Calculated Debye temperature, band gap and elastic constant C13 of crystals of three elements

In this experiment the Debye temperature, band gap and elastic constant C13 of 9 crystals of three elements were computed with r2SCAN, and the unnamed code was used for all runs. The table collects the results.

```
crystal  structure  elastic Debye temperature (K)  band gap (eV)  C13 (GPa)
NbMoN2       P-6m2                            722            0.0        213
Li2NbF6      P-31m                            440            0.0         49
Li2ZrF6      P-31m                            498            7.5         47
Sc2AlN3     I4/mmm                            956            0.7        135
Li2HfF6      P-31m                            426            8.3         47
Si4SnC5       P3m1                            905            1.1         57
Si4GeC5       P3m1                           1057            2.0         52
KGdTe2        R-3m                            189            1.4         18
VMoN2        P-6m2                            863            0.0        184
```

In most pairs of crystals, the one with the larger band gap has the lower elastic constant C13. Compare Sc2AlN3 with Li2NbF6: although Sc2AlN3 has the larger band gap, 0.7 eV as opposed to 0.0 eV, its elastic constant C13 (135 GPa) is higher than that of Li2NbF6 (49 GPa). For the 3 crystals that contain nitrogen, the elastic constant C13 averages 177 GPa. The others average 45 GPa.